For 20 films with (110) faces, the surface energy, electron affinity, band gap and ionisation energy were calculated with r2SCAN+D3(BJ)-ATM using the unnamed plane-wave code, and the results are collected in the following table.

```
crystal        crystal structure    film  surface energy (J/m²)  electron affinity (eV)  band gap (eV)  ionisation energy (eV)
BSbO4(110)              I4_1/amd   6.7 Å                  1.541                     6.3          2.105                     8.4
SnO2(110)                   Pbcn   7.3 Å                  1.574                     5.6          2.024                     7.6
InAgSe2(110)               I-42d  12.9 Å                  0.442                     4.6          1.189                     5.8
CuBSe2(110)                I-42d   7.4 Å                  0.431                     3.9          1.314                     5.2
AlCuSe2(110)               I-42d   8.0 Å                  0.600                     3.8          1.696                     5.5
HC2N3(110)                Cmc2_1  11.6 Å                  0.451                     3.5          3.369                     6.8
ScInN2(110)               P4/mmm  11.5 Å                  1.297                     3.4          0.393                     3.8
Ca2Ge3O8(110)               C2/m  15.4 Å                  1.124                     3.2          3.774                     7.0
HfSiO4(110)             I4_1/amd   9.3 Å                  1.652                     3.1          5.080                     8.2
Bi2SeO6(110)                Ccce   5.3 Å                  0.356                     3.0          3.516                     6.5
ThSiO4(110)             I4_1/amd   5.0 Å                  1.352                     2.7          4.374                     7.1
Mg3Zn2O5(110)             I4/mmm   4.2 Å                  1.141                     2.4          2.729                     5.1
ScAlN2(110)               P4/mmm  19.3 Å                  1.321                     2.3          1.406                     3.7
Sc4InN5(110)              I4/mmm   4.5 Å                  1.417                     2.3          1.482                     3.8
ZrO2(110)                 P2_1/c   7.3 Å                  1.573                     2.0          4.286                     6.2
Sr2ZnAsP(110)             Cmc2_1  16.3 Å                  1.076                     1.7          1.050                     2.7
K2NaAlF6(110)              Fm-3m   8.6 Å                  0.699                     1.6          6.318                     7.9
Rb2Se(110)          antifluorite  17.2 Å                  0.294                     1.5          2.011                     3.5
K2O(110)            antifluorite   9.0 Å                  0.475                     1.1          1.412                     2.5
KF(110)                rock salt  20.6 Å                  0.554                     0.4          5.521                     5.9
```

In this set, K2NaAlF6(110) stands at the top in band gap, with 6.318 eV, and ScInN2(110) at the bottom, with 0.393 eV. In general, the ionisation energy is higher where the band gap is larger, with some exceptions.

Not every pair follows this rule. With 5.521 eV against 2.105 eV, KF(110) has a larger band gap than BSbO4(110), but its ionisation energy is lower: 5.9 eV compared with 8.4 eV. Rb2Se(110) and InAgSe2(110) also do not follow the tendency. Of the two, Rb2Se(110) has the larger band gap, 2.011 eV against 1.189 eV. Its ionisation energy, however, is lower, at 3.5 eV against 5.8 eV for InAgSe2(110). Averaged over the 3 crystals that contain indium, the band gap is 1.021 eV. For the remaining crystals the mean is 3.058 eV.